The following table covers 11 crystals that contain phosphorus and gives their longitudinal speed of sound, density of states near the Fermi level, shear modulus and elastic constant C13 as calculated with PBEsol in the unnamed plane-wave code.

```
crystal,structure,longitudinal speed of sound (km/s),DOS within 0.2 eV of the Fermi level (states/eV per atom),shear modulus (GPa),C13 (GPa)
AlGa3PN3,P3m1,7.1,0.059,79.16,80
In3AsPN,P3m1,4.3,0.118,26.52,48
GaPd5P,P4/mmm,5.3,0.124,74.62,136
Hf2AsP,P6_3/mmc,5.0,0.227,85.72,109
TaWMoP3,P-6,6.4,0.321,142.64,180
Ta2BP,R-3m,5.7,0.373,132.26,164
TiTaMoP3,P3m1,6.6,0.382,113.59,160
HfMoPC,P3m1,6.3,0.447,124.62,131
NbVPC,R3m,7.7,0.579,112.59,182
Mo2SbP,P-6m2,6.2,0.607,104.37,159
GaRh5P,P4/mmm,5.9,0.756,92.61,198
```

GaRh5P has the highest density of states near the Fermi level in the table, at 0.756 states/eV per atom, and AlGa3PN3 the lowest, at 0.059 states/eV per atom. A higher elastic constant C13 usually goes with a higher density of states near the Fermi level in this set. TaWMoP3 and HfMoPC go the other way. TaWMoP3 has the higher elastic constant C13, 180 GPa against 131 GPa, and still its density of states near the Fermi level is lower, 0.321 states/eV per atom against 0.447 states/eV per atom.